Calculations with HSE06, carried out in the unnamed plane-wave code, yielded the maximum atomic spin moment and gap between filled and empty levels of the 8 aluminium-doped crystals shown in the table. The crystal structures had previously been relaxed with PBEsol.

\begin{tabular}{lrrrr}
\hline
crystal & crystal structure & defect & max. spin moment of an atom (μB) & gap between filled and empty levels (eV) \\
\hline
SiGeSn2O8 & P2 & Al-doped, cell of 48 atoms & 0.22 & 0.3 \\
SiO2 & C222\_1 & Al-doped, cell of 36 atoms & 0.24 & 0.3 \\
HfSiO4 & P2\_1 & Al-doped, cell of 24 atoms & 0.25 & 0.4 \\
Si2Ge3SnN8 & Pm & Al-doped, cell of 28 atoms & 0.29 & 0.0 \\
Ca4GeN4 & P2\_1/c & Al-doped, cell of 36 atoms & 0.31 & 0.4 \\
AgBC4N4 & P-43m & Al-doped, cell of 40 atoms & 0.65 & 2.6 \\
CoF2 & P4\_2/mnm & Al-doped, −1.6\% biaxial strain in the (001) plane, cell of 24 atoms & 2.65 & 0.5 \\
FeAg2SnS4 & Fmm2 & Al-doped, cell of 32 atoms & 3.81 & 1.0 \\
\hline
\end{tabular}

In most cases, the gap between filled and empty levels is larger where the maximum atomic spin moment is larger. An exception is formed by Al-doped Si2Ge3SnN8 and Al-doped SiGeSn2O8: Al-doped Si2Ge3SnN8 has the larger maximum atomic spin moment (0.29 μB against 0.22 μB), yet its gap between filled and empty levels is smaller (0.0 eV against 0.3 eV). For the 4 crystals that contain silicon, the mean gap between filled and empty levels amounts to 0.2 eV. For all others it is 1.1 eV.